VASP calculations with PBE gave the mean nearest-neighbour distance, density and Debye temperature of the 11 crystals that contain germanium tabulated below.

| crystal | structure | mean nearest-neighbour distance (Å) | density (g/cm³) | elastic Debye temperature (K) |
|---|---|---|---|---|
| Mg2Zn2SiGeO8 | Imm2 | 1.8372 | 4.735 | 644.65 |
| HfSiGe2O8 | P2 | 1.8409 | 6.804 | 553.10 |
| SiGeSn2O8 | Immm | 1.8805 | 6.040 | 636.67 |
| Si4GeC3 | P-43m | 2.0044 | 3.569 | 771.98 |
| CoNiSiGe | Pmm2 | 2.3706 | 7.373 | 375.51 |
| SiGe | P-6m2 | 2.3988 | 3.815 | 431.68 |
| ZnGeAs2 | I-42d | 2.4814 | 5.079 | 310.31 |
| ZrTaGe2 | Pmmm | 2.7142 | 9.553 | 315.59 |
| Pd3Ge | Cu3Au type | 2.7798 | 10.711 | 300.83 |
| GePb3Se4 | Pm-3m | 3.0543 | 7.358 | 214.10 |
| Na2CdGe | F-43m | 3.0677 | 4.315 | 208.96 |

Of these crystals, Si4GeC3 has the highest Debye temperature, at 771.98 K, and Na2CdGe the lowest Debye temperature, at 208.96 K. Mean nearest-neighbour distance and Debye temperature tend to run opposite ways: a larger mean nearest-neighbour distance mostly means a lower Debye temperature. The tendency fails for Si4GeC3 compared with HfSiGe2O8: mean nearest-neighbour distance 2.0044 Å against 1.8409 Å, yet Debye temperature 771.98 K against 553.10 K, so its Debye temperature is higher despite its larger mean nearest-neighbour distance. Averaged over the 6 crystals that contain silicon, the Debye temperature is 568.93 K. Over the others it is 269.96 K.